Computed values of the volume per atom and density are given for 13 crystals of three elements. We used HISS within the unnamed code. The mean atomic mass follows from the composition. It is not an output of the calculations.

| crystal | mean atomic mass (u) | volume per atom (Å³) | density (g/cm³) |
|---|---|---|---|
| SnPb3Te4 (C2/m) | 156 | 33.724 | 7.7 |
| LaAgO2 (P6_3/mmc) | 70 | 19.352 | 6.0 |
| CaCuP (P6_3/mmc) | 45 | 18.498 | 4.0 |
| CdRe3Ge2 (P6/mmm) | 136 | 17.552 | 12.9 |
| Nb6CoRh (Pm-3) | 90 | 16.305 | 9.2 |
| LaYO3 (C2/m) | 55 | 14.920 | 6.1 |
| Pd3PtSi4 (Pm) | 78 | 14.552 | 8.9 |
| ZrAlNi2 (Heusler) | 59 | 13.949 | 7.0 |
| Ru2SiGe (P2_1) | 76 | 13.242 | 9.5 |
| B2AsP (Cm) | 32 | 12.398 | 4.3 |
| MgHfN2 (P3m1) | 58 | 12.312 | 7.8 |
| IrRuO4 (I4_1md) | 60 | 10.223 | 9.7 |
| ZnGeO3 (R3c) | 37 | 9.273 | 6.7 |

- At 12.9 g/cm³, CdRe3Ge2 shows the highest density of the set. CaCuP shows the lowest, with 4.0 g/cm³.
- Crystals with a higher density tend to have a higher mean atomic mass. The trend is not strict.
- IrRuO4 and SnPb3Te4 run against this trend. IrRuO4 has the higher density (9.7 g/cm³ against 7.7 g/cm³). Yet its mean atomic mass is lower (60 u against 156 u).
- Although its atoms are heavier, SnPb3Te4 is less dense than IrRuO4. Its atoms take up more room, at 33.724 Å³ against 10.223 Å³ per atom. Density equals mean atomic mass over volume per atom. The larger volume of SnPb3Te4 fully accounts for its lower density.
- With densities of 7.7 g/cm³ and 7.8 g/cm³, SnPb3Te4 and MgHfN2 are almost equal in density. Their mean atomic masses, 156 u and 58 u, are well apart.